### Calculated Fermi velocity and density of states near the Fermi level of crystals of four elements

Calculations with PBEsol+SOC, carried out in VASP 6.6.1, give the Fermi velocity and density of states near the Fermi level of the 9 crystals of four elements listed below. Structural relaxation had already been done with r2SCAN, and the calculations use those structures. As for the mean atomic mass, it follows from the formula rather than from the calculations.

\begin{tabular}{lrrrr}
\hline
crystal & structure & mean Fermi velocity (×10⁵ m/s) & DOS within 0.2 eV of the Fermi level (states/eV per atom) & mean atomic mass (u) \\
\hline
ZrTiCN & R3m & 6.464 & 0.3 & 41.28 \\
ZrNbCN & R3m & 6.546 & 0.3 & 52.54 \\
NbAlCuRh & P4mm & 3.962 & 0.6 & 71.59 \\
ZrTaCN & R3m & 7.279 & 0.3 & 74.55 \\
TaMoCN & R3m & 5.497 & 0.4 & 75.73 \\
NbAlRhMo & P4mm & 2.764 & 0.8 & 79.69 \\
NbAlRhRu & P4mm & 3.979 & 0.6 & 80.97 \\
HfTaCN & R3m & 7.508 & 0.3 & 96.36 \\
NbAlRhW & P4mm & 2.822 & 0.8 & 101.66 \\
\hline
\end{tabular}

Among these crystals, the highest Fermi velocity belongs to HfTaCN (7.508 ×10⁵ m/s) and the lowest Fermi velocity to NbAlRhMo (2.764 ×10⁵ m/s). On the whole, a higher density of states near the Fermi level goes with a lower Fermi velocity in this table.